**Notes on films that contain oxygen: ionisation energy, minimum direct gap and electron affinity**

This table lists the ionisation energy, minimum direct gap and electron affinity of 7 films that contain oxygen. All values were calculated with SCAN+rVV10 in VASP. The geometry of each crystal was relaxed earlier, using HSE06.

```
crystal        crystal structure    film  ionisation energy (eV)  minimum direct gap (eV)  electron affinity (eV)
Ca2PtO4(100)                Pbam  14.3 Å                    4.43                    0.772                   3.789
LaBiO4(001)                 C2/c  10.3 Å                    5.99                    1.254                   4.773
ZnGeO3(001)                 Pnma  10.0 Å                    7.35                    2.051                   5.457
CaSnO3(11-20)                R-3  11.0 Å                    6.56                    2.852                   3.711
Bi2SeO6(110)                Ccce   8.0 Å                    6.97                    2.997                   3.976
TaGaO4(001)                 P2/c  12.4 Å                    7.23                    3.445                   3.790
GeO2(101)               P4_12_12   8.2 Å                    8.94                    3.965                   5.029
```

The largest minimum direct gap belongs to GeO2(101) (3.965 eV). The smallest minimum direct gap belongs to Ca2PtO4(100) (0.772 eV). Crystals with a higher ionisation energy tend to have a larger minimum direct gap as well. Take ZnGeO3(001) and Bi2SeO6(110). The ionisation energy of ZnGeO3(001) is higher, 7.35 eV against 6.97 eV. But its minimum direct gap is smaller, 2.051 eV against 2.997 eV.